### Calculated band gaps for crystals that contain titanium

The table lists the band gaps of 14 crystals that contain titanium, calculated with r2SCANh in VASP. The geometries had been relaxed with a different method, PBE, prior to these calculations. Unlike the other columns, the mean atomic mass was obtained from the formula alone.

```
crystal        structure  mean atomic mass (u)  band gap (eV)
Li4TiS4            I-42m                  22.7          3.443
TiSiO4                P2                  23.3          5.206
Ca2TiSiO6         P4/mmm                  25.2          2.934
TiO2                Pbcn                  26.6          3.831
MgTi2GeO6             R3                  28.9          2.596
Li2TiCu2S4            Cm                  35.2          2.439
ScTi2TaO8            I-4                  37.5          4.114
ScZrTiTaO8           I-4                  41.1          4.023
Sr2TiSnO6          Fm-3m                  43.8          4.346
BaTiO3               R3m                  46.6          3.709
Sr2HfTiO6           I4/m                  49.8          3.950
ZrHf2TiO8           Pmm2                  52.0          4.665
HfTiPb2O6           Pmm2                  73.7          3.497
TiPtGe      half-Heusler                 105.2          1.641
```

No clear relation between mean atomic mass and band gap was seen in this table. Of the entries, 11 contain oxygen. Their mean band gap was 3.897 eV, compared with 2.508 eV for the others.